Crystals that contain lithium compared by band gap and density

We calculate the band gap and density of 14 crystals that contain lithium with PBE in VASP and collect the values in the table below. Whether every one of these crystals can be made remains open, since calculations of this kind do not show it. Some exist only on paper.

\begin{tabular}{lrrr}
\hline
crystal & structure & band gap (eV) & density (g/cm³) \\
\hline
LiInTe2 & I4/mcm & 0.43 & 5.23 \\
NaLiCl2O8 & Amm2 & 5.36 & 2.31 \\
LiTaO3 & Amm2 & 2.72 & 6.23 \\
Li2BiSbO6 & R3 & 1.62 & 5.87 \\
BaLiPrTeO6 & F-43m & 0.00 & 6.52 \\
NaLiTi2O4 & C2/m & 0.00 & 3.91 \\
LiMg2Ag3 & P-3m1 & 0.00 & 5.89 \\
CaLi2 & P6\_3/mmc & 0.00 & 1.08 \\
Li2TiNb & P4/mmm & 0.00 & 4.13 \\
Li5SbO & F-43m & 0.71 & 2.41 \\
LiAgCO3 & Pm & 1.54 & 3.84 \\
NaLiBi2F12 & R-3m & 2.53 & 3.73 \\
LiCdF3 & cubic perovskite & 2.57 & 3.40 \\
NaLiSi2 & Imm2 & 0.18 & 1.35 \\
\hline
\end{tabular}

Sorting by the density leaves the band gap without any clear pattern.